# Calculated lattice parameter a, Poisson's ratio and Young's modulus for crystals of space group Fm-3m that contain rubidium

Calculated values of lattice parameter a, Poisson's ratio and Young's modulus are given for 7 crystals of space group Fm-3m that contain rubidium. The calculations used MACE-MPA-0 in MACE.

| crystal | a (Å) | Poisson's ratio | Young's modulus (GPa) |
|---|---|---|---|
| Rb2TaNbO6 | 8.174 | 0.23 | 277 |
| Rb2PtH6 | 8.486 | 0.36 | 20 |
| Rb2PtBr6 | 10.878 | 0.27 | 16 |
| Rb2SeBr6 | 10.893 | 0.30 | 13 |
| Rb2SnBr6 | 11.047 | 0.26 | 13 |
| Rb2TeBr6 | 11.140 | 0.29 | 11 |
| CsRb3 | 11.347 | 0.38 | 4 |

Values of lattice parameter a range from 8.174 Å for Rb2TaNbO6 to 11.347 Å for CsRb3. On the whole, the Young's modulus falls as the lattice parameter a rises. Averaged over the 4 crystals that contain bromine, the lattice parameter a is 10.989 Å. The remaining crystals average 9.336 Å.